**Calculated values of transverse speed of sound and Young's modulus across crystals of space group Amm2 that contain sulfur**

The table below lists the calculated transverse speed of sound and Young's modulus of 11 crystals of space group Amm2 that contain sulfur. All values were obtained with SevenNet-l3i5 in SevenNet.

```json
[
  {"crystal": "Zn2Cd2Te2SeS", "transverse speed of sound (km/s)": 1.787, "Young's modulus (GPa)": 44.8},
  {"crystal": "Ti2SO3", "transverse speed of sound (km/s)": 4.008, "Young's modulus (GPa)": 163.2},
  {"crystal": "Zn3CdTe2SeS", "transverse speed of sound (km/s)": 1.888, "Young's modulus (GPa)": 49.1},
  {"crystal": "ZnCd2HgS4", "transverse speed of sound (km/s)": 1.782, "Young's modulus (GPa)": 44.9},
  {"crystal": "Cd4Te2SeS", "transverse speed of sound (km/s)": 1.553, "Young's modulus (GPa)": 34.6},
  {"crystal": "Ba2Fe4Se3S3", "transverse speed of sound (km/s)": 1.580, "Young's modulus (GPa)": 36.4},
  {"crystal": "Zn4Te2SeS", "transverse speed of sound (km/s)": 2.008, "Young's modulus (GPa)": 54.5},
  {"crystal": "ZnCdHg2S4", "transverse speed of sound (km/s)": 1.647, "Young's modulus (GPa)": 43.3},
  {"crystal": "Ca2Ir2S5O", "transverse speed of sound (km/s)": 1.718, "Young's modulus (GPa)": 47.3},
  {"crystal": "Mn2SeSO8", "transverse speed of sound (km/s)": 2.769, "Young's modulus (GPa)": 71.1},
  {"crystal": "CsHf2AlS5O", "transverse speed of sound (km/s)": 2.505, "Young's modulus (GPa)": 78.1}
]
```

- The Young's modulus and the transverse speed of sound largely move together, so a higher Young's modulus mostly comes with a higher transverse speed of sound.
- The trend does not hold for Ca2Ir2S5O and Zn2Cd2Te2SeS. Although the Young's modulus of Ca2Ir2S5O, 47.3 GPa, is higher than that of Zn2Cd2Te2SeS, 44.8 GPa, its transverse speed of sound is lower, at 1.718 km/s against 1.787 km/s.
- Of all the entries, Ti2SO3 reaches the highest transverse speed of sound, 4.008 km/s, whereas Cd4Te2SeS shows the lowest, 1.553 km/s.

These results do not indicate whether each crystal can be made in practice, and some of the structures exist only on paper.